This table gives the band gaps of 13 crystals that contain sodium. The values are results of calculations with HSE06 in the unnamed code. The geometries were not relaxed with the same method. They had been relaxed with PBEsol in advance. One column differs in kind. The mean atomic mass follows from the formula and is not a calculated result.

```
crystal             mean atomic mass (u)  band gap (eV)
Na2MnN2 (P-3m1)                    25.79           0.00
NaLaSn2O6 (P4/mmm)                 49.53           3.30
K5NaMnCl8 (Immm)                   37.13           4.97
KNa2CuO2 (I4mm)                    30.10           3.27
Na2GaNiF7 (Imma)                   27.94           5.66
KNaAl2Te4 (I422)                   78.31           2.19
Na8Ti3SnO12 (C2)                   26.59           4.68
KNa2LiO2 (I4mm)                    20.67           3.02
NaInSe2 (R-3m)                     73.94           1.86
NaMnP (P4/nmm)                     36.30           0.00
K2Na3I5 (I4/mmm)                   78.17           4.68
NaBiS2 (P-6m2)                     74.02           2.15
NaCoO2 (R-3m)                      28.48           4.09
```

Here the band gap does not follow the mean atomic mass in any clear way. Of the crystals listed, 3 contain manganese. Their mean band gap is 1.66 eV. The mean for the remainder is 3.49 eV.